This table gives calculated density and mean nearest-neighbour distance for 7 crystals that contain zinc. The method is MACE-MPA-0, and the program is MACE.

| crystal | density (g/cm³) | mean nearest-neighbour distance (Å) |
|---|---|---|
| CaZn3Cu2 (Cmmm) | 6.0 | 2.64 |
| ZnCdTe2 (Pmn2_1) | 5.4 | 2.74 |
| ZnHg (R-3m) | 10.4 | 2.86 |
| Mg3Zn2S5 (Immm) | 3.5 | 2.56 |
| ZnCdTe2 (Cm) | 5.4 | 2.74 |
| Ca3ZnO4 (Imm2) | 3.3 | 2.17 |
| Ca5ZnO6 (Amm2) | 3.1 | 2.22 |

ZnHg has the highest density in the table, 10.4 g/cm³, and Ca5ZnO6 has the lowest, at 3.1 g/cm³. As a rule, though not without exceptions, a larger mean nearest-neighbour distance goes with a higher density in this table. ZnCdTe2 (Pmn2_1) and CaZn3Cu2 go against the tendency. With 2.74 Å against 2.64 Å, the mean nearest-neighbour distance of ZnCdTe2 (Pmn2_1) is larger, while its density, 5.4 g/cm³, is lower than that of CaZn3Cu2, 6.0 g/cm³.